We calculated the lattice parameters a of 19 crystals with the cubic perovskite structure with PBE in VASP 6.6.1, and the table summarizes the results. No calculation was needed for the mean atomic mass, since it follows from the formula.

```
crystal  a (Å)  mean atomic mass (u)
InCdI3   5.969                   122
CaBiCl3  5.641                    71
LiBeF3   3.539                    15
CaScC3   4.264                    24
NiMoSi3  4.343                    48
ZrFeS3   4.408                    49
GaPbI3   6.332                   132
LiNbO3   3.953                    30
IrRuSi3  4.501                    76
BeGaH3   3.637                    16
KAlPb3   5.961                   138
BaZrO3   4.235                    55
CdIrS3   4.716                    80
ZrHfS3   4.863                    73
HoAlTe3  5.319                   115
RbSbCl3  5.542                    63
ZnAuS3   4.817                    72
KMgPd3   4.886                    77
PtHBr3   4.585                    87
```

Of all the crystals listed, GaPbI3 has the largest lattice parameter a, at 6.332 Å. The smallest value belongs to LiBeF3, at 3.539 Å. Crystals with a larger lattice parameter a mostly have a higher mean atomic mass as well, though this is a tendency and not a strict rule. The trend does not hold for CaBiCl3 and PtHBr3. The lattice parameter a is 5.641 Å for CaBiCl3 and 4.585 Å for PtHBr3, while the mean atomic mass is 71 u and 87 u respectively, so the mean atomic mass of CaBiCl3 is lower. RbSbCl3 and CdIrS3 do not follow the tendency either. Although the lattice parameter a of RbSbCl3 is larger (5.542 Å versus 4.716 Å), RbSbCl3 has a mean atomic mass that is lower than that of CdIrS3, 63 u versus 80 u.